Results for crystals of space group Pnma: minimum direct gaps

The table lists the minimum direct gaps of 9 crystals of space group Pnma, calculated with TASK in VASP. Before these calculations, the structures were relaxed with r2SCAN. No calculation was needed for the mean atomic mass, which followed from the formula.

```json
[
  {"crystal": "SnS", "minimum direct gap (eV)": 2.2, "mean atomic mass (u)": 75},
  {"crystal": "LuTa3O9", "minimum direct gap (eV)": 3.7, "mean atomic mass (u)": 66},
  {"crystal": "LaTa3O9", "minimum direct gap (eV)": 3.8, "mean atomic mass (u)": 64},
  {"crystal": "CuSbS2", "minimum direct gap (eV)": 1.3, "mean atomic mass (u)": 62},
  {"crystal": "YTa3O9", "minimum direct gap (eV)": 3.8, "mean atomic mass (u)": 60},
  {"crystal": "GaPbBO4", "minimum direct gap (eV)": 4.8, "mean atomic mass (u)": 50},
  {"crystal": "BaGaBO4", "minimum direct gap (eV)": 5.8, "mean atomic mass (u)": 40},
  {"crystal": "GaSnBO4", "minimum direct gap (eV)": 4.4, "mean atomic mass (u)": 38},
  {"crystal": "SrGaBO4", "minimum direct gap (eV)": 6.0, "mean atomic mass (u)": 33}
]
```

Crystals with a larger minimum direct gap mostly had a lower mean atomic mass. LuTa3O9 and CuSbS2 went against this tendency. LuTa3O9 had the larger minimum direct gap (3.7 eV against 1.3 eV), yet its mean atomic mass (66 u) was higher than that of CuSbS2 (62 u). Of all entries, SrGaBO4 gave the largest minimum direct gap (6.0 eV) and CuSbS2 the smallest (1.3 eV).